# Mean nearest-neighbour distance, maximum atomic spin moment and formation energy for a set of crystals that contain cobalt

The table below gives the mean nearest-neighbour distance, maximum atomic spin moment and formation energy of 14 crystals that contain cobalt. All values were calculated with PBE in VASP.

```
crystal              mean nearest-neighbour distance (Å)  max. spin moment of an atom (μB)  formation energy (eV/atom)
CoIrW3Mo3 (R3)                                      2.53                               1.0                        0.02
Co3Ni2Pd (P3m1)                                     2.48                               1.8                        0.07
Co3Ni2Pd5 (P3m1)                                    2.56                               2.0                        0.07
Ti2CoCu (P4/mmm)                                    2.60                               0.8                       -0.21
CoMoSi4 (Cmmm)                                      2.54                               0.7                       -0.18
LiFe3Co3SiGe3 (R3m)                                 2.39                               1.9                       -0.25
CoRe2Si (F-43m)                                     2.59                               1.4                        0.07
AlCoNi6 (P4/mmm)                                    2.49                               1.8                       -0.20
Co5Cu3 (P-6m2)                                      2.48                               1.7                        0.04
Co2NiRh (P3m1)                                      2.49                               1.8                        0.05
Ti2Co3Ag (R-3m)                                     2.54                               1.1                        0.01
MgCoPCl (I-4m2)                                     2.40                               1.8                       -0.40
FeCoPd2 (P4/mmm)                                    2.67                               3.1                       -0.02
Co3Cu2 (Immm)                                       2.44                               1.6                        0.10
```

For this set of crystals, the maximum atomic spin moment and the mean nearest-neighbour distance appear to vary independently of each other. The mean nearest-neighbour distance ranges from 2.39 Å for LiFe3Co3SiGe3 to 2.67 Å for FeCoPd2.